**Crystals that contain titanium and their computed density of states near the Fermi level, net spin moment per atom and degree of spin polarisation near the Fermi level**

The table below lists 6 crystals that contain titanium together with their density of states near the Fermi level, net spin moment per atom and degree of spin polarisation near the Fermi level, all of which were calculated with PBE in Quantum ESPRESSO. It should be kept in mind that the geometries come from a prior relaxation with PBEsol.

| crystal | DOS within 0.2 eV of the Fermi level (states/eV per atom) | net moment per atom (μB) | degree of spin polarisation (%) |
|---|---|---|---|
| TiAl3O6 (R3) | 0.439 | 0.100 | 100.00 |
| Ti2FeTe3Se (Cm) | 0.834 | 0.268 | 20.21 |
| CsTiICl2 (P4/mmm) | 0.720 | 0.400 | 100.00 |
| TiCo3Pt3Mo (P-4m2) | 0.724 | 0.166 | 19.47 |
| TiCrN2 (P4/mmm) | 0.352 | 0.611 | 7.64 |
| Y2Ti2S3O3 (P-4m2) | 0.510 | 0.096 | 12.29 |

The two ends of the table in net spin moment per atom are TiCrN2, with 0.611 μB, and Y2Ti2S3O3, with 0.096 μB, the former having the largest net spin moment per atom and the latter the smallest net spin moment per atom. No clear trend emerges when the net spin moment per atom is set against the degree of spin polarisation near the Fermi level for the crystals listed here.